Calculated here with revTPSS in VASP: densities of states near the Fermi level of 6 crystals that contain copper, one row per crystal. Structures were relaxed beforehand with r2SCAN. The mean atomic mass is not a calculated result but follows directly from the formula.

```
crystal	structure	DOS within 0.2 eV of the Fermi level (states/eV per atom)	mean atomic mass (u)
CaCu2Sn2	P4/nmm	0.41	81
Cu7Rh	P-6m2	0.40	68
CuPd2Sn	Heusler	0.39	99
Al5CoNi3Cu	P4mm	0.38	43
InCu2AgAu2	I4mm	0.34	124
CaCuP	P6_3/mmc	0.16	45
```

For this set, mean atomic mass shows no obvious dependence on density of states near the Fermi level. The highest density of states near the Fermi level in the table belongs to CaCu2Sn2 (0.41 states/eV per atom), the lowest density of states near the Fermi level to CaCuP (0.16 states/eV per atom).